## Crystals of space group Imma: computed lattice parameter c, lattice parameter b and isotopically pure lattice thermal conductivity at 300 K

In the following table, 7 crystals of space group Imma are compared by their lattice parameter c, lattice parameter b and isotopically pure lattice thermal conductivity at 300 K, each value calculated with PET-OMat-S in UPET 0.3.1.

```
crystal   c (Å)  b (Å)  lattice thermal conductivity at 300 K, single isotopes (W/(m K))
Cd2SnO4    9.55   6.57                                                               7.4
Ca2SnO4    9.54   6.74                                                              10.5
GaInCdO4   9.05   6.50                                                               8.8
Zn2SnO4    8.81   6.32                                                               9.4
MgGaInO4   8.77   6.27                                                              12.1
InGaZnO4   8.77   6.27                                                              10.5
Mg2SnO4    8.70   6.29                                                              19.6
```

With 19.6 W/(m K), Mg2SnO4 shows the highest isotopically pure lattice thermal conductivity at 300 K of the set, whereas Cd2SnO4, at 7.4 W/(m K), shows the lowest isotopically pure lattice thermal conductivity at 300 K. Where the isotopically pure lattice thermal conductivity at 300 K is higher, the lattice parameter c is mostly smaller. Ca2SnO4 and Zn2SnO4 run against this tendency: the isotopically pure lattice thermal conductivity at 300 K of Ca2SnO4 is higher (10.5 W/(m K) against 9.4 W/(m K)), yet its lattice parameter c is larger (9.54 Å against 8.81 Å).